The following table summarizes calculated band gap and ionisation energy for 9 films that contain scandium. The calculations employed PBE0 as implemented in the unnamed plane-wave code. The crystal structures entering these calculations had been optimized with PBEsol.

\begin{tabular}{lrrrr}
\hline
crystal & crystal structure & film & band gap (eV) & ionisation energy (eV) \\
\hline
ScNiSb(110) & half-Heusler & 19.2 Å & 1.03 & 4.261 \\
ScZnInO4(11-20) & R3m & 8.5 Å & 4.19 & 6.708 \\
ScAlN2(110) & P4/mmm & 17.2 Å & 2.89 & 4.503 \\
YScInN3(11-20) & P3m1 & 10.0 Å & 2.60 & 4.504 \\
Sc2AlInN4(11-20) & R-3m & 6.3 Å & 2.35 & 5.062 \\
ScInN2(010) & Cm & 8.9 Å & 2.93 & 5.379 \\
ScTaO4(100) & Cmmm & 13.3 Å & 3.05 & 8.166 \\
NaScZn4N4(100) & P2/m & 17.3 Å & 2.67 & 4.441 \\
Sc3InN4(11-20) & R-3m & 8.0 Å & 2.07 & 4.479 \\
\hline
\end{tabular}

The ionisation energy generally follows the band gap, being higher in crystals whose band gap is larger. This tendency is not without exceptions. Although ScAlN2(110) has the larger band gap (2.89 eV against 2.35 eV for Sc2AlInN4(11-20)), its ionisation energy of 4.503 eV is lower than that of Sc2AlInN4(11-20), 5.062 eV. Among the crystals considered, ScZnInO4(11-20) has the largest band gap (4.19 eV), while ScNiSb(110) has the smallest (1.03 eV).